Each row below is one of 11 crystals of space group Ama2 that contain tellurium, with its lattice parameter a and lattice parameter b as calculated by VASP using PBEsol.

| crystal | a (Å) | b (Å) |
|---|---|---|
| ZnAg2SnTe4 | 8.9411 | 8.9234 |
| MgAg2GeTe4 | 8.9759 | 8.9231 |
| GaAgTe2 | 8.8577 | 8.8270 |
| CdCu2SnTe4 | 8.7129 | 8.7620 |
| MgAg2SiTe4 | 9.3839 | 8.7593 |
| Cu2HgGeTe4 | 8.6336 | 8.6316 |
| GaInHgTe4 | 8.6403 | 8.6313 |
| CdCu2GeTe4 | 8.5694 | 8.6222 |
| Cu2HgSiTe4 | 8.5017 | 8.5568 |
| CdCu2SiTe4 | 8.5056 | 8.5535 |
| AlCuTe2 | 8.5056 | 8.4746 |

As a rule of thumb for this set, the larger the lattice parameter b, the larger the lattice parameter a, with some exceptions. One exception is ZnAg2SnTe4. Its lattice parameter b is larger than that of MgAg2SiTe4 (8.9234 Å against 8.7593 Å), yet its lattice parameter a is smaller (8.9411 Å against 9.3839 Å). The lattice parameter a increases step by step through CdCu2SiTe4 8.5056 Å, CdCu2GeTe4 8.5694 Å, CdCu2SnTe4 8.7129 Å, a series in which only one element changes, down a single group. The lattice parameter a spans from 8.5017 Å for Cu2HgSiTe4 up to 9.3839 Å for MgAg2SiTe4. If you split the table, the 4 crystals that contain silver come to a mean lattice parameter a of 9.0396 Å, compared with 8.5813 Å for the rest.